## Maximum zone-centre phonon frequency without LO shift, volume per atom and elastic constant C13 of crystals of space group P6/mmm

The table below lists the maximum zone-centre phonon frequency without LO shift, volume per atom and elastic constant C13 of 16 crystals of space group P6/mmm, calculated with MACE-MPA-0 in MACE.

\begin{tabular}{lrrr}
\hline
crystal & max. phonon at Γ, no LO shift (cm⁻¹) & volume per atom (Å³) & C13 (GPa) \\
\hline
Cs2Cd3SeN2 & 726.40 & 36.0 & 8 \\
ErP2 & 205.00 & 17.7 & 49 \\
YAg3Si2 & 247.26 & 19.1 & 63 \\
MgB2 & 583.71 & 9.5 & 39 \\
TaCu2 & 229.55 & 13.9 & 131 \\
ScRh5 & 256.80 & 16.6 & 116 \\
Li3LaMn2 & 470.61 & 18.9 & 18 \\
MnCoSn2 & 248.91 & 17.9 & 40 \\
Cs2Mg3SeN2 & 832.02 & 34.1 & 0 \\
Ag2Hg & 133.00 & 19.6 & 40 \\
CoRuSn2 & 249.42 & 18.5 & 76 \\
LiZn3B & 441.53 & 14.5 & 35 \\
VCo6Si6 & 453.55 & 11.6 & 106 \\
CoNiSn2 & 253.53 & 17.1 & 66 \\
TaMn2B6 & 903.41 & 8.1 & 136 \\
TlSb2 & 53.41 & 29.8 & 25 \\
\hline
\end{tabular}

On the whole, the volume per atom tends to be smaller where the elastic constant C13 is higher. This does not hold for CoRuSn2 and MgB2. Although CoRuSn2 has a higher elastic constant C13, 76 GPa against 39 GPa, its volume per atom of 18.5 Å³ is larger than the 9.5 Å³ of MgB2.